Crystals that contain bromine: computed degree of spin polarisation near the Fermi level and net spin moment per atom

Calculations with rev-vdW-DF2 in VASP were carried out for 10 crystals that contain bromine, and the resulting degree of spin polarisation near the Fermi level and net spin moment per atom are collected in the table.

```
crystal,structure,degree of spin polarisation (%),net moment per atom (μB)
CrBr2,CdI2 type,100,1.333
Cr2PIBr2,Pmm2,100,1.000
Cr2AsIBr2,Pmm2,96,1.000
CrRuBr3Cl3,R3,94,0.250
Cr2SbIBr2,Pmm2,82,1.100
CrNiBr3Cl3,R3,61,0.248
VFeBr2N2,P-6m2,61,0.745
Cu2Br2O,Pmmm,44,0.208
TiMnSe2Br2,Pmm2,31,0.794
Mn2BiBr,R3m,21,0.070
```

Where a crystal has a higher degree of spin polarisation near the Fermi level than another, its net spin moment per atom is in most cases larger as well. A counterexample is given by CrNiBr3Cl3 and TiMnSe2Br2. Although CrNiBr3Cl3 has the higher degree of spin polarisation near the Fermi level (61 % against 31 %), a smaller net spin moment per atom is obtained for it (0.248 μB against 0.794 μB). A steady decrease in degree of spin polarisation near the Fermi level is seen when one element is replaced by the next one down its group: Cr2PIBr2 100 %, Cr2AsIBr2 96 %, Cr2SbIBr2 82 %. Averaged over the 6 crystals that contain chromium, the degree of spin polarisation near the Fermi level comes to 89 %, while the other crystals give a mean of 39 %. Calculations of this type do not establish that the crystals can be made, and a number of them exist only on paper.